Calculated lattice parameter a, effective hole mass and effective electron mass for 9 crystals of space group P3m1 that contain nitrogen follow. Method: LDA, program: VASP 6.6.1.

| crystal | a (Å) | hole mass (mₑ) | electron mass (mₑ) |
|---|---|---|---|
| ScGaIn4N6 | 3.4532 | 0.3 | 0.1 |
| YGaBiN3 | 3.3423 | 0.3 | 0.2 |
| InAlN2 | 3.2830 | 0.4 | 0.2 |
| Ga3AlN4 | 3.1399 | 0.6 | 0.2 |
| LuYGaN3 | 3.2683 | 0.6 | 0.3 |
| Al4GaInN6 | 3.1638 | 0.8 | 0.3 |
| ScAlInN3 | 3.0989 | 0.7 | 0.5 |
| YScN2 | 3.8061 | 0.4 | 0.7 |
| ScAl4GaN6 | 3.1568 | 0.9 | 1.0 |

Lattice parameter a ranges from 3.0989 Å for ScAlInN3 to 3.8061 Å for YScN2. Crystals with a larger effective hole mass mostly have a smaller lattice parameter a. The tendency does not hold for Al4GaInN6 and Ga3AlN4. Despite a larger effective hole mass (0.8 mₑ against 0.6 mₑ), Al4GaInN6 has a larger lattice parameter a, 3.1638 Å against 3.1399 Å. Mean lattice parameter a: 3.1685 Å for the 5 crystals that contain aluminium, 3.4675 Å for the rest. These calculations do not show whether every one of these crystals can be made. Some exist only on paper.